### Crystals that contain hydrogen and their calculated band gap, density and volume per atom

For 7 crystals that contain hydrogen, the band gap, density and volume per atom were calculated with PBE, using VASP, and are collected in the table that follows. The mean atomic mass is given for reference. It is determined by the formula rather than by the calculations.

| crystal | mean atomic mass (u) | band gap (eV) | density (g/cm³) | volume per atom (Å³) |
|---|---|---|---|---|
| HfVH4 (R-3m) | 39 | 0.00 | 8.431 | 7.663 |
| Li2Au3H6 (C2/m) | 56 | 0.00 | 7.364 | 12.522 |
| AlTl4AgH8 (Cmmm) | 69 | 0.00 | 6.189 | 18.406 |
| CdHSeCl (P6_3mc) | 57 | 1.69 | 3.858 | 24.515 |
| InH3 (ReO3 type) | 29 | 0.00 | 3.400 | 14.387 |
| Ca5Ge3H (I4/mcm) | 47 | 0.00 | 3.185 | 24.287 |
| KLiHI (P4mm) | 43 | 3.88 | 2.555 | 28.263 |

Of the crystals in the table, KLiHI has the largest volume per atom, at 28.263 Å³, and HfVH4 the smallest, at 7.663 Å³. The volume per atom and the density tend to move in opposite directions: where the volume per atom is larger, the density is mostly lower. The tendency does not hold in every case. Compare AlTl4AgH8 and InH3: the former has the larger volume per atom (18.406 Å³ against 14.387 Å³), but its density is higher (6.189 g/cm³ against 3.400 g/cm³). The atoms of AlTl4AgH8 have a mean mass of 69 u, compared with 29 u for those of InH3. This difference in mass is what makes AlTl4AgH8 denser than InH3, even though each atom of AlTl4AgH8 occupies more volume. These calculations say nothing about whether all of the crystals can be made. Some are purely hypothetical and exist only on paper.